**Computed defect formation energy and maximum gap near the Fermi level for point defects in crystals that contain sulfur**

Calculated with PBEsol in VASP, the defect formation energy and maximum gap near the Fermi level of 14 point defects in crystals that contain sulfur are collected in the table below.

\begin{tabular}{lrrrr}
\hline
crystal & crystal structure & defect & defect formation energy (eV) & max. gap near the Fermi level (eV) \\
\hline
Mg2Zn3SeS4 & R3m & S-on-Se antisite, cell of 40 atoms & -0.535 & 1.9 \\
Sn4Se3S5 & Cm & Se vacancy (site 2 of 3), cell of 23 atoms & 1.221 & 0.4 \\
Sn3Se4S2 & – & Se-on-Sn antisite (next to 4 S and 2 Se), sheet, cell of 27 atoms & 1.839 & 0.9 \\
Sn4TeS7 & – & S vacancy (site 3 of 3), sheet, cell of 35 atoms & 2.059 & 0.8 \\
NaS & P6\_3/mmc & Na vacancy (site 2 of 2), +1\% biaxial strain in the (0001) plane, cell of 31 atoms & 2.296 & 1.3 \\
WSeS & – & Se vacancy, sheet, cell of 35 atoms & 2.522 & 1.3 \\
Na2SO4 & Cmcm & O vacancy (3-fold site), cell of 27 atoms & 3.000 & 4.4 \\
Mn2SeS & R-3m & S vacancy, cell of 27 atoms & 3.381 & 0.4 \\
K3Na3B2S6 & P-1 & S vacancy (site 2 of 3), cell of 27 atoms & 3.807 & 1.3 \\
InPS4 & I-4 & In vacancy, cell of 29 atoms & 3.878 & 1.5 \\
Zn6SeS5 & P3m1 & Zn vacancy (site 6 of 6), cell of 35 atoms & 4.036 & 1.7 \\
HfTeS & – & Hf vacancy, sheet, cell of 35 atoms & 4.635 & 0.2 \\
Mg2SeS & Cm & Mg vacancy (site 6 of 6), cell of 35 atoms & 5.009 & 1.5 \\
Mg8SeS7 & P3m1 & Mg vacancy (site 8 of 8), cell of 47 atoms & 6.263 & 2.8 \\
\hline
\end{tabular}

Between the maximum gap near the Fermi level and the defect formation energy, no clear relation can be seen in these results. Of the entries, 3 contain sodium, and their mean maximum gap near the Fermi level is 2.3 eV, compared with 1.2 eV for the remaining crystals. For the defects, which are neutral, the energies assume that atoms are exchanged with the pure elements.